## Calculated values of formation energy, mean nearest-neighbour distance and effective electron mass for crystals of three elements

For 14 crystals of three elements, the table gives the formation energy, mean nearest-neighbour distance and effective electron mass as we calculate them with rev-vdW-DF2, using VASP 6.6.1. The formula alone gives the mean atomic mass, so this column is not a calculated result.

```
crystal   structure  formation energy (eV/atom)  mean nearest-neighbour distance (Å)  electron mass (mₑ)  mean atomic mass (u)
AlBN2            Cm                     -1.0831                                 1.57                1.52                 16.45
CdGeO2         Pnma                     -1.1304                                 1.96                0.81                 54.26
ScB7N8         Cmm2                     -1.0236                                 1.49                0.80                 14.54
MgSiF6       P4/mmm                     -3.1065                                 1.75                0.74                 20.80
CdPbCl4        P2/m                     -1.2293                                 2.71                0.69                 76.90
WMo3O8        P-6m2                     -2.0767                                 2.04                0.65                 49.97
MgPbS2          R3m                     -0.9446                                 2.55                0.55                 73.91
Ge3I4Br2      P-3m1                     -0.6959                                 2.96                0.48                 98.37
Zn2SO4         P2/c                     -1.2866                                 1.67                0.39                 32.40
MgPbSe2         R3m                     -0.8225                                 2.67                0.33                 97.36
Sn3Se4S2      P-3m1                     -0.3889                                 2.70                0.31                 81.79
SiGe3S8       I-42m                     -0.4753                                 2.22                0.28                 41.87
Ge4Se3S          Pm                     -0.2824                                 2.54                0.24                 69.94
ZnSnTe2      Pmn2_1                     -0.1962                                 2.71                0.14                109.82
```

ZnSnTe2 gives the smallest effective electron mass we find in this table, 0.14 mₑ, while AlBN2 gives the largest effective electron mass, 1.52 mₑ. Crystals with a larger effective electron mass mostly have a lower formation energy. The tendency does not hold for AlBN2 and WMo3O8. Although AlBN2 has the larger effective electron mass of the two, 1.52 mₑ against 0.65 mₑ, its formation energy of -1.0831 eV/atom is higher than the -2.0767 eV/atom of WMo3O8. Likewise, ScB7N8 shows the larger effective electron mass (0.80 mₑ, compared with 0.39 mₑ for Zn2SO4), while its formation energy is higher: -1.0236 eV/atom against -1.2866 eV/atom for Zn2SO4. Among the crystals that contain selenium, 3 in all, the mean effective electron mass is 0.29 mₑ. For the rest it is 0.64 mₑ.